Worked example: formation energy and maximum zone-centre phonon frequency without LO shift of crystals that contain germanium

For 15 crystals that contain germanium, the formation energy and maximum zone-centre phonon frequency without LO shift are given in the following table. The values were obtained from calculations with PET-MAD-S 1.6 in UPET.

| crystal | formation energy (eV/atom) | max. phonon at Γ, no LO shift (cm⁻¹) |
|---|---|---|
| GeSnC4 (P3m1) | 1.1442 | 1176 |
| CdGeB4 (Pmmm) | 0.5517 | 744 |
| TaGe (P6_3/mmc) | 0.3489 | 311 |
| Ag2HgGe (F-43m) | 0.2734 | 98 |
| TaNbGe2 (P-6m2) | 0.2344 | 321 |
| Si3Ge4Pb (Pm) | 0.1527 | 441 |
| MgGePb2N4 (I-4) | 0.1101 | 692 |
| SiGe (P-3m1) | 0.0222 | 484 |
| GeSn (zinc blende) | 0.0212 | 227 |
| Ge3TeS2 (P-3m1) | −0.0820 | 228 |
| TiMoSi2Ge2 (F222) | −0.3424 | 363 |
| HfTiSi2Ge2 (C2) | −0.4217 | 352 |
| BeAg2GeS4 (I-42m) | −0.5232 | 562 |
| Nb2GeSe (Imm2) | −0.6053 | 297 |
| SrGeF6 (Fm-3m) | −3.3178 | 656 |

In this table, formation energy and maximum zone-centre phonon frequency without LO shift are not related in any clear way. Of all crystals in the table, GeSnC4 has the highest formation energy, 1.1442 eV/atom, while SrGeF6 has the lowest formation energy, −3.3178 eV/atom.